Band gaps of crystals that contain boron

For 8 crystals that contain boron, the band gaps were calculated with SCAN using VASP. The values are given below. Structural relaxation was done separately with r2SCAN+D3(BJ), and the relaxed structures were used as input. No calculation is needed for the mean atomic mass, which is fixed by the formula of each crystal.

| crystal | structure | band gap (eV) | mean atomic mass (u) |
|---|---|---|---|
| ScB7P8 | Pmm2 | 0.000 | 23 |
| InB7P8 | Pmm2 | 0.000 | 27 |
| GaB7P8 | Pmm2 | 0.360 | 25 |
| AlB7P8 | Pmm2 | 0.378 | 22 |
| InB3PN3 | Pmm2 | 0.432 | 28 |
| GaB3PN3 | Pmm2 | 1.805 | 22 |
| AlB3PN3 | Pmm2 | 1.823 | 17 |
| GaB5N6 | P-62m | 4.357 | 17 |

- Band gap and mean atomic mass run roughly against each other: the crystals with a larger band gap mostly have a lower mean atomic mass.
- Exceptions exist, such as InB3PN3 compared with ScB7P8. The band gap of InB3PN3 (0.432 eV) is larger than that of ScB7P8 (0.000 eV), but its mean atomic mass (28 u) is higher than 23 u.
- The 4 crystals that contain nitrogen have a mean band gap of 2.104 eV. For the remaining crystals it is 0.184 eV.